# Density and volume per atom of crystals that contain tin

This memo covers 9 crystals that contain tin. Their density and volume per atom come from PBE calculations run in VASP and are given in the table that follows. PBE usually gives volumes slightly larger than measured, and so densities slightly too low.

| crystal | density (g/cm³) | volume per atom (Å³) |
|---|---|---|
| Cd3Sn2Pb11 (Cm) | 9.8 | 30.21 |
| SnTe (R3m) | 6.1 | 33.35 |
| Sn2PbS3 (Cm) | 5.7 | 26.16 |
| SiSn5 (P-3m1) | 5.0 | 34.17 |
| GeSn3Se (Pm-3m) | 5.0 | 33.91 |
| Ga2SnO4 (I-42m) | 4.8 | 15.84 |
| BeSn2S3 (P4/mmm) | 4.7 | 20.23 |
| Si2Sn5 (P-62m) | 3.9 | 39.15 |
| Si4Sn (Im-3m) | 3.3 | 23.21 |

Comparing the volume per atom column with the density column, we find no clear pattern between the two. Density is the mean atomic mass divided by the volume per atom. With the mass in u and the volume in Å³, multiplying by 1.6605 gives the density in g/cm³.